**Computed formation energy and mean nearest-neighbour distance for a set of crystals that contain tellurium**

For 10 crystals that contain tellurium, the formation energy and mean nearest-neighbour distance were calculated with PBEsol using GPAW 26.7.0, and the results are collected in the table below. The mean atomic mass is derived from the formula alone and is included for reference.

| crystal | mean atomic mass (u) | formation energy (eV/atom) | mean nearest-neighbour distance (Å) |
|---|---|---|---|
| NaNbAg2Te4 (I-42m) | 105.3 | -0.185 | 2.70 |
| Zn4Te3Se (Pm-3m) | 90.4 | -0.198 | 2.78 |
| Cd4TeS3 (Pm-3m) | 84.2 | -0.401 | 2.78 |
| Ge4TeSeS2 (Pm) | 70.2 | -0.218 | 2.59 |
| BiSbTe2S (R3m) | 123.6 | -0.003 | 2.93 |
| PdPtTe2Se2 (P2/m) | 119.1 | -0.374 | 2.58 |
| LaSbTe (P4/nmm) | 129.4 | -1.294 | 3.17 |
| ZnHg2Te2Se (Imm2) | 133.5 | -0.272 | 2.66 |
| KAlTe2 (P3m1) | 80.3 | -0.436 | 2.72 |
| Pt4TeSe7 (Cm) | 121.7 | -0.400 | 2.53 |

In terms of mean nearest-neighbour distance, the extremes are LaSbTe (3.17 Å) and Pt4TeSe7 (2.53 Å). There is no obvious connection between the mean atomic mass and the mean nearest-neighbour distance of these crystals.